### Crystals that contain chlorine and their density and volume per atom

Calculations with the unnamed code at the PBE level have now been completed for 12 crystals that contain chlorine, and the table gives their density and volume per atom. Mean atomic masses were taken from the formulas, not from the calculations.

| crystal | structure | density (g/cm³) | mean atomic mass (u) | volume per atom (Å³) |
|---|---|---|---|---|
| K3Cl2 | R-3c | 1.5 | 37.6 | 41.29 |
| HCl | P6/mmm | 2.5 | 18.2 | 11.92 |
| LiCuCl3 | P6_3/mmc | 2.6 | 35.4 | 22.42 |
| SrCl2 | fluorite | 3.0 | 52.8 | 29.09 |
| GeCl5 | F-43m | 3.1 | 41.6 | 22.25 |
| RbCl | CsCl type | 3.1 | 60.5 | 32.07 |
| Ge2Cl | P-3m1 | 3.5 | 60.2 | 28.99 |
| Ti2Cl | P6/mmm | 4.1 | 43.7 | 17.80 |
| AuRuCl4 | Cmmm | 4.7 | 73.3 | 25.98 |
| AgCl | Cmcm | 5.4 | 71.7 | 22.10 |
| GdCl | wurtzite | 5.8 | 96.3 | 27.78 |
| AuBCl | P3m1 | 6.5 | 81.1 | 20.69 |

The highest density in the table belongs to AuBCl, at 6.5 g/cm³, and the lowest to K3Cl2, at 1.5 g/cm³. Crystals with a higher mean atomic mass mostly have a higher density as well, though not in every case. The trend does not hold for RbCl and Ti2Cl. Although RbCl has the higher mean atomic mass (60.5 u against 43.7 u), its density is lower: 3.1 g/cm³ against 4.1 g/cm³. The lower density of RbCl compared with Ti2Cl comes from the volume per atom, 32.07 Å³ against 17.80 Å³. That outweighs the heavier atoms of RbCl, since density is mean atomic mass divided by volume per atom.